Band gap, heat capacity at 300 K and static permittivity of crystals that contain tellurium: calculated values

For 9 crystals that contain tellurium, the band gap, heat capacity at 300 K and static permittivity were computed at the PBEsol level with Quantum ESPRESSO. The values are given in the table.

| crystal | structure | band gap (eV) | isobaric heat capacity at 300 K (J/(K·mol of atoms)) | static relative permittivity |
|---|---|---|---|---|
| Rb2Te | antifluorite | 1.899 | 25.5 | 5.99 |
| RbKTe | half-Heusler | 2.021 | 25.4 | 6.04 |
| Mg2TeSe | Cm | 1.988 | 23.3 | 7.87 |
| Be2TeSe | I-42d | 2.018 | 20.3 | 8.38 |
| Be2TeSe | P-4m2 | 1.674 | 20.3 | 8.41 |
| MgZnTe2 | P-4m2 | 1.538 | 23.8 | 9.64 |
| NbCu3Te4 | P-43m | 0.852 | 24.0 | 11.43 |
| Sr2TeS | P4/mmm | 1.729 | 25.0 | 19.26 |
| Ba2TeS | P4/mmm | 1.544 | 25.3 | 26.40 |

No clear relation between the static permittivity and the heat capacity at 300 K was found in this table.